**Films with (001) faces, calculated electron affinity and band gap**

For 6 films with (001) faces, the electron affinity and band gap were calculated with MS2 in GPAW. The values are given below. The calculations used structures previously relaxed with PBEsol.

\begin{tabular}{lrrrr}
\hline
crystal & crystal structure & film & electron affinity (eV) & band gap (eV) \\
\hline
TiO2(001) & – & 7 Å, O at the surface & 4.4 & 1.9 \\
TiGeO4(001) & I4\_1/a & 10.2 Å & 4.5 & 3.0 \\
Al2Ga2GeO8(001) & C2/m & 15.2 Å & 5.2 & 1.8 \\
Ti3S2O4(001) & – & 7 Å, S at the surface & 5.7 & 1.4 \\
Ge(001) & diamond & 7.1 Å, H-capped & 3.3 & 1.9 \\
Ti3Se2O4(001) & – & 7 Å, Se at the surface & 5.5 & 0.9 \\
\hline
\end{tabular}

As a rule, the electron affinity falls as the band gap rises in this table. TiGeO4(001) and Ge(001) run against this. TiGeO4(001) has the larger band gap (3.0 eV against 1.9 eV), but its electron affinity, 4.5 eV, is larger than the 3.3 eV of Ge(001).

Of all entries, the electron affinity is largest for Ti3S2O4(001), at 5.7 eV, and smallest for Ge(001), at 3.3 eV. The 3 crystals that contain germanium have a mean electron affinity of 4.3 eV, the others one of 5.2 eV.